For 14 point defects in crystals that contain indium, the defect formation energy and maximum gap near the Fermi level were calculated with PBEsol using GPAW. The results are collected in the following table.

```
crystal     crystal structure                                                                  defect  defect formation energy (eV)  max. gap near the Fermi level (eV)
Al3InP4                 P-43m                                       Li interstitial, cell of 33 atoms                         0.336                               1.579
GaIn3S6                    R3                                       In interstitial, cell of 31 atoms                         1.289                               0.272
InAlSb2                Pmn2_1                                            In vacancy, cell of 31 atoms                         2.286                               0.296
AlInAsP                   R3m  Al vacancy, −1.5% biaxial strain in the (0001) plane, cell of 27 atoms                         2.496                               0.973
InTlS2                   R-3m                                            Tl vacancy, cell of 27 atoms                         0.921                               0.624
AlIn4AsP4                 R3m                        P-on-In antisite (site 4 of 4), cell of 30 atoms                         1.888                               0.281
AlInO3                    R32                              O vacancy (next to 2 Al), cell of 39 atoms                         5.261                               1.511
MgAlInO4                  R3m                                     In-on-Al antisite, cell of 28 atoms                         4.122                               2.440
InBi2SbTe6                  –                Sb-on-Bi antisite (site 1 of 2), sheet, cell of 20 atoms                         0.205                               0.303
GaIn2As3                I-4m2                                     As-on-Ga antisite, cell of 30 atoms                         1.743                               0.447
GaInSe2                     –             Se vacancy (next to 1 Ga and 2 In), sheet, cell of 47 atoms                         1.684                               1.464
ScAl2In3N6               P3m1                               N vacancy (site 6 of 6), cell of 35 atoms                         1.482                               1.410
AlIn2N3                Cmc2_1                                       In interstitial, cell of 25 atoms                         7.765                               0.434
GaInTe2                     –               In-on-Te antisite (next to 3 Ga), sheet, cell of 36 atoms                         2.050                               0.815
```

No clear relation between the maximum gap near the Fermi level and the defect formation energy is apparent in this table. Of the crystals in the table, the In interstitial in AlIn2N3 has the highest defect formation energy (7.765 eV) and the Sb-on-Bi antisite in InBi2SbTe6 the lowest (0.205 eV). Averaged over the 8 crystals that contain aluminium, the defect formation energy is 3.204 eV. For the others the average is 1.315 eV.